### Calculated change in volume per atom and distance to the site's neighbours of point defects in crystals that contain zirconium

I ran SevenNet-l3i5 calculations in SevenNet for 14 point defects in crystals that contain zirconium, and the table gives the resulting change in volume per atom and distance to the site's neighbours.

<table>
<tr><th>crystal</th><th>crystal structure</th><th>defect</th><th>change in volume (%)</th><th>mean distance to neighbours (Å)</th></tr>
<tr><td>Zr2Ti3N5</td><td>R-3m</td><td>20% P</td><td>9.70</td><td>2.6184</td></tr>
<tr><td>ZrTiO4</td><td>I-4m2</td><td>In-doped, cell of 30 atoms</td><td>2.88</td><td>2.1651</td></tr>
<tr><td>Li2ZrWO6</td><td>R3</td><td>16.7% N</td><td>2.48</td><td>2.2117</td></tr>
<tr><td>ZrSn3S8</td><td>R-3m</td><td>I-doped, cell of 48 atoms</td><td>2.03</td><td>3.0631</td></tr>
<tr><td>ZrSiC2</td><td>P3m1</td><td>16.7% Ga</td><td>1.78</td><td>2.0516</td></tr>
<tr><td>Zr3HfO8</td><td>P-4m2</td><td>8.33% Y</td><td>0.84</td><td>2.2715</td></tr>
<tr><td>Zr2SN2</td><td>P6_3/mmc</td><td>12.5% As</td><td>0.48</td><td>3.0010</td></tr>
<tr><td>Zr2HfN3</td><td>Immm</td><td>16.7% O</td><td>0.26</td><td>2.3431</td></tr>
<tr><td>ZrHfN2</td><td>P-6m2</td><td>12.5% O, −1.2% biaxial strain in the (0001) plane</td><td>-0.27</td><td>2.2927</td></tr>
<tr><td>ZrHfTi2O8</td><td>Cmm2</td><td>25% V</td><td>-0.45</td><td>1.9824</td></tr>
<tr><td>ZrO2</td><td>P2_1/c</td><td>6.25% Ru</td><td>-0.79</td><td>2.1324</td></tr>
<tr><td>ZrNi5</td><td>F-43m</td><td>Nb-doped, cell of 24 atoms</td><td>-1.03</td><td>2.7595</td></tr>
<tr><td>Zr3Sn</td><td>Pm-3n</td><td>25% Ge</td><td>-2.61</td><td>3.0683</td></tr>
<tr><td>ZrNbCN</td><td>P4/mmm</td><td>25% V</td><td>-4.45</td><td>2.1581</td></tr>
</table>

I see no clear relation between the distance to the site's neighbours and the change in volume per atom in this table.